Results for crystals that contain tin: volume per atom and net spin moment per atom

The volume per atom and net spin moment per atom of 8 crystals that contain tin were obtained from PBE calculations performed with VASP and are collected in the table. The mean atomic mass is not a result of the calculations but follows directly from the chemical formula.

```
crystal	structure	volume per atom (Å³)	net moment per atom (μB)	mean atomic mass (u)
MnSnTe3	R3	29.2	0.64	111.3
Mn2HgSn2	Cmce	19.4	0.00	109.6
Y3Mn2Sn2	Pbcm	23.7	0.71	87.7
BaFe4Sn2	I4/mcm	19.4	1.35	85.4
Zr2CoGe3Sn	Cmcm	18.3	0.00	82.6
TiCr6Sn6	Cmmm	17.9	0.00	82.5
CoCu2SnS4	I-42m	19.7	0.36	54.1
MnAl4Sn	C222_1	17.1	0.00	46.9
```

The net spin moment per atom and the volume per atom are found to rise together in most cases. Not every pair fits. For BaFe4Sn2 the net spin moment per atom is 1.35 μB and the volume per atom is 19.4 Å³. For MnSnTe3 they are 0.64 μB and 29.2 Å³. The volume per atom of BaFe4Sn2 is smaller, although its net spin moment per atom is larger. Among the crystals listed, the volume per atom is largest for MnSnTe3, at 29.2 Å³, and smallest for MnAl4Sn, at 17.1 Å³. When the crystals are divided according to whether they contain manganese, mean volumes per atom of 22.4 Å³ (for the 4 that do) and 18.8 Å³ (for the others) are found.